Mean nearest-neighbour distance, Fermi velocity and density of states near the Fermi level of crystals of two elements, calculated values

I computed the mean nearest-neighbour distance, Fermi velocity and density of states near the Fermi level for 7 crystals of two elements with optB88-vdW, using CP2K 2026.2, and collect the results in the following table.

```
crystal	mean nearest-neighbour distance (Å)	mean Fermi velocity (×10⁵ m/s)	DOS within 0.2 eV of the Fermi level (states/eV per atom)
OsSi (CsCl type)	2.5675	9.043	0.16
TaGa3 (I4/mmm)	2.7164	3.762	0.24
ZrGa3 (I4/mmm)	2.7799	7.257	0.29
Ag3Sb (Pmm2)	2.9778	8.988	0.31
ZrP (rock salt)	2.6555	7.798	0.47
YPt3 (Cu3Au type)	2.9171	3.988	0.72
Rb3Sr (Cu3Au type)	4.8053	4.604	1.06
```

In most cases, the crystal with the larger mean nearest-neighbour distance also has the higher density of states near the Fermi level. The tendency does not hold for ZrGa3 and ZrP: although the mean nearest-neighbour distance of ZrGa3 (2.7799 Å) is larger than that of ZrP (2.6555 Å), the density of states near the Fermi level of ZrGa3 (0.29 states/eV per atom) is lower than that of ZrP (0.47 states/eV per atom). The mean nearest-neighbour distance ranges from 2.5675 Å for OsSi up to 4.8053 Å for Rb3Sr.